Crystals that contain yttrium: calculated band gaps

The values in this table were calculated, not taken from elsewhere: band gaps for 14 crystals that contain yttrium, from optB86b-vdW runs in VASP 6.6.1. Before these runs, the structures had already been relaxed with r2SCAN. Unlike the other columns, the mean atomic mass came from the formula alone.

| crystal | mean atomic mass (u) | band gap (eV) |
|---|---|---|
| YScAl2O6 (Imm2) | 28.4 | 3.816 |
| YHO2 (Pmn2_1) | 30.5 | 4.859 |
| YSc2AlN4 (R3m) | 32.7 | 0.210 |
| YAlO3 (Imma) | 32.8 | 4.369 |
| YNbO4 (C2/c) | 41.0 | 3.646 |
| Y3AlN4 (Pm) | 43.7 | 1.802 |
| YCuO2 (R-3m) | 46.1 | 2.712 |
| Y2TaNbO8 (C2) | 48.3 | 3.662 |
| La2YCu3O6 (C2/m) | 54.4 | 2.554 |
| YTaO4 (C2/c) | 55.6 | 4.134 |
| Y2C (R-3m) | 63.3 | 0.000 |
| Lu2YAlN4 (R3m) | 65.2 | 0.210 |
| Y3O (P6_322) | 70.7 | 0.000 |
| Y5Pb3 (P6_3/mcm) | 133.3 | 0.000 |

I split the table into the 9 crystals that contain oxygen and the remainder. The mean band gap was 3.306 eV for the first group and 0.444 eV for the second. There was a general tendency for a larger band gap to go with a lower mean atomic mass. This did not hold for YTaO4 compared with YSc2AlN4. With a larger band gap of 4.134 eV against 0.210 eV, YTaO4 still had a higher mean atomic mass, 55.6 u against 32.7 u.